Formation energy, mean nearest-neighbour distance and density across a set of crystals of space group P4/mmm

What follows is a table of 9 crystals of space group P4/mmm together with their formation energy, mean nearest-neighbour distance and density. The values are not measured but calculated, using RPBE as implemented in SIESTA.

\begin{tabular}{lrrr}
\hline
crystal & formation energy (eV/atom) & mean nearest-neighbour distance (Å) & density (g/cm³) \\
\hline
RhW & -0.1485 & 2.7682 & 15.720 \\
Fe2Pd9Pt & -0.1092 & 2.7420 & 11.469 \\
TaCo2Rh & -0.2943 & 2.6515 & 12.579 \\
ZnCdO2 & -1.1831 & 2.3047 & 7.102 \\
HfTiC2 & -0.8864 & 2.2653 & 8.877 \\
Zr2TiTaN4 & -1.5250 & 2.2519 & 8.489 \\
TaNbC2 & -0.6543 & 2.2491 & 10.859 \\
ZrTiN2 & -1.7396 & 2.2350 & 6.180 \\
MgAlHC & 0.1355 & 2.1651 & 2.581 \\
\hline
\end{tabular}

The densities range from 2.581 g/cm³ for MgAlHC up to 15.720 g/cm³ for RhW. A tendency can be seen between the two properties, in that a larger mean nearest-neighbour distance usually comes with a higher density. Compare ZnCdO2 and TaNbC2. Although the mean nearest-neighbour distance of ZnCdO2 is larger (2.3047 Å against 2.2491 Å), its density (7.102 g/cm³) is lower than the 10.859 g/cm³ of TaNbC2.